# A computational survey of shear modulus, density and bulk modulus in crystals of two elements

Calculated values of the shear modulus, density and bulk modulus are presented for 7 crystals of two elements. The calculations were carried out with GPAW at the PBEsol+D3(BJ) level.

```
crystal	structure	shear modulus (GPa)	density (g/cm³)	bulk modulus (GPa)
GaAs	wurtzite	42	5.37	76.46
MgO	rock salt	136	3.67	168.50
ZnO	zinc blende	37	5.84	151.53
SrHg	CsCl type	21	8.36	39.10
Se3S	Im-3m	13	5.67	92.94
BaHg	CsCl type	18	8.62	33.56
CaHg	CsCl type	27	8.16	49.43
```

Values of the density range from 3.67 g/cm³ for MgO to 8.62 g/cm³ for BaHg. On the whole, the data show an inverse tendency, with a lower density mostly found alongside a higher bulk modulus. Comparing ZnO with GaAs illustrates a departure from the trend. With a bulk modulus of 151.53 GPa against 76.46 GPa, ZnO might be expected to follow the pattern, yet its density of 5.84 g/cm³ is higher than the 5.37 g/cm³ found for GaAs.